Here are maximum gap near the Fermi level, change in volume per atom and distance to the site's neighbours for 8 point defects in crystals that contain cadmium. All values come from optB88-vdW calculations run in SIESTA 5.4.2.

| crystal | crystal structure | defect | max. gap near the Fermi level (eV) | change in volume (%) | mean distance to neighbours (Å) |
|---|---|---|---|---|---|
| CdHgS2 | R3m | Cu-doped, cell of 28 atoms | 0.2 | -2.711 | 2.312 |
| CdSiP2 | I-42d | Mo-doped, cell of 40 atoms | 0.6 | -0.865 | 2.370 |
| Cd6Se5S | P3m1 | As-doped, cell of 36 atoms | 0.4 | -0.097 | 2.603 |
| ZnCdHgS3 | P3m1 | Mn-doped, +2% biaxial strain in the (0001) plane, cell of 24 atoms | 0.4 | -0.005 | 2.467 |
| ZnCdO2 | P3m1 | La-doped, cell of 36 atoms | 0.3 | 2.342 | 2.278 |
| Zn2Cd3Te5 | Imm2 | 10% Cl | 0.2 | -0.432 | 2.685 |
| MgZn2CdS4 | R3m | Ga-doped, cell of 32 atoms | 1.2 | 1.654 | 2.518 |
| MgZnCdS3 | P3m1 | Ga-doped, cell of 36 atoms | 1.3 | 0.087 | 2.473 |

We see no clear connection between maximum gap near the Fermi level and distance to the site's neighbours for these crystals.